# Computed effective electron mass and minimum direct gap for crystals of space group C222

The following table gives the effective electron mass and minimum direct gap of 15 crystals of space group C222, as calculated with PBE in CP2K.

| crystal | electron mass (mₑ) | minimum direct gap (eV) |
|---|---|---|
| Al2SbAs | 0.136 | 1.197 |
| AlGa2P3 | 0.190 | 1.775 |
| Zr3HfS8 | 0.210 | 0.353 |
| GePb2O6 | 0.356 | 0.607 |
| Ge2CO6 | 0.466 | 3.111 |
| ZrHfGe2O8 | 0.566 | 2.683 |
| ZrHf3O8 | 0.637 | 4.262 |
| Zr3HfO8 | 0.642 | 4.038 |
| Si2SnO6 | 0.644 | 3.197 |
| GeC2O6 | 0.695 | 3.877 |
| Zr2GeO6 | 0.729 | 4.606 |
| Zr2HfSiO8 | 0.931 | 3.350 |
| ZrGe2O6 | 0.950 | 4.066 |
| Si2CO6 | 1.049 | 6.869 |
| Zr2HfSnO8 | 1.050 | 3.779 |

The effective electron mass and the minimum direct gap tended to rise together: where the effective electron mass was larger, the minimum direct gap was usually larger as well. This did not hold for Zr2HfSiO8 and ZrHf3O8. The effective electron mass of Zr2HfSiO8, 0.931 mₑ, exceeded that of ZrHf3O8, 0.637 mₑ, but the minimum direct gap of Zr2HfSiO8 was smaller, at 3.350 eV against 4.262 eV. Zr2HfSnO8 and Zr2GeO6 also departed from the tendency: the effective electron mass of Zr2HfSnO8 was larger (1.050 mₑ compared with 0.729 mₑ), but its minimum direct gap (3.779 eV) was smaller than the minimum direct gap of Zr2GeO6 (4.606 eV). A similar effective electron mass did not imply a similar minimum direct gap: Si2CO6 and Zr2HfSnO8, with 1.049 mₑ and 1.050 mₑ, had a minimum direct gap of 6.869 eV and 3.779 eV respectively.